### Crystals that contain zinc: shear modulus, Poisson's ratio and band gap

Values of shear modulus, Poisson's ratio and band gap were computed with LDA in CP2K 2026.2 for 8 crystals that contain zinc. They are listed below.

\begin{tabular}{lrrrr}
\hline
crystal & structure & shear modulus (GPa) & Poisson's ratio & band gap (eV) \\
\hline
ZnI2 & P4\_2/nmc & 9 & 0.28 & 2.218 \\
ZnTe & zinc blende & 26 & 0.29 & 1.380 \\
Zn2CdSeS2 & I-4m2 & 28 & 0.33 & 1.171 \\
ZnCdSeS & Pmm2 & 24 & 0.34 & 0.822 \\
ZnCd2Se3 & P3m1 & 20 & 0.35 & 0.460 \\
ZnHgTeSe & Pmm2 & 20 & 0.34 & 0.000 \\
Sc2ZnCd & Heusler & 40 & 0.30 & 0.000 \\
ZnAg & CsCl type & 29 & 0.40 & 0.000 \\
\hline
\end{tabular}

There is a tendency for the Poisson's ratio to be lower in crystals whose band gap is larger. One exception is ZnCdSeS. Its band gap is larger than that of Sc2ZnCd (0.822 eV against 0.000 eV), but its Poisson's ratio, 0.34, is higher than that of Sc2ZnCd, 0.30.